Crystals that contain scandium: shear modulus and elastic constant C12

The table below lists the shear modulus and elastic constant C12 of 11 crystals that contain scandium, all calculated with PBEsol in SIESTA.

| crystal | structure | shear modulus (GPa) | C12 (GPa) |
|---|---|---|---|
| ScBi | rock salt | 34.0 | 23.17 |
| ScGa3 | Cu3Au type | 45.6 | 54.84 |
| YScN2 | P4/mmm | 140.6 | 82.15 |
| Y3Sc2N5 | R-3m | 135.0 | 94.10 |
| Sc5InN6 | P4/mmm | 149.4 | 94.42 |
| ScInN2 | R-3m | 110.7 | 109.22 |
| ScInN2 | P3m1 | 45.9 | 120.02 |
| ScAlN2 | R-3m | 168.0 | 121.47 |
| ScZn2Ni | Heusler | 46.6 | 130.45 |
| Sc2AlGaO6 | P-6m2 | 91.9 | 153.67 |
| Sc2AlGaO6 | R3 | 86.6 | 171.90 |

In this set of crystals, knowing the shear modulus tells us little about the elastic constant C12.